**Calculated work function and surface energy of films that contain carbon**

For 12 films that contain carbon, the work function and surface energy were calculated with PBEsol using VASP 6.6.1, and the results are given below.

```
crystal          crystal structure    film  work function (eV)  surface energy (J/m²)
ScHf2C3(10-10)               P-3m1  11.3 Å                 4.0                   3.90
NbCrC(100)                  P4/nmm   7.7 Å                 4.0                   3.53
TiWC2(11-20)                  R-3m   7.6 Å                 4.2                   3.42
Zr2HfCN2(10-10)              P-3m1  11.2 Å                 3.6                   2.96
WSiC2(11-20)                   R3m   7.7 Å                 4.7                   2.18
Hf2TaC3(001)                I4/mmm  20.4 Å                 3.5                   1.91
Hf4NbC5(110)                I4/mmm   9.1 Å                 3.9                   1.88
SiC(100)                      Pmma   7.5 Å                 4.7                   1.88
Hf4NbC3N2(010)                Imm2   6.8 Å                 3.1                   1.82
W2CO(11-20)                   P3m1   4.4 Å                 3.6                   1.71
Al2CS(11-20)                   R3m  10.2 Å                 4.1                   1.16
Si2Ge2SnC(010)                Imm2   5.8 Å                 4.9                   1.04
```

When the crystals are ordered by surface energy, the values of the work function show no clear trend. Although the surface energy is almost equal for Hf2TaC3(001) and SiC(100), at 1.91 J/m² and 1.88 J/m², the work function differs markedly: 3.5 eV for Hf2TaC3(001) against 4.7 eV for SiC(100). At the upper end of the range of surface energy lies ScHf2C3(10-10) with 3.90 J/m². At the lower end lies Si2Ge2SnC(010) with 1.04 J/m².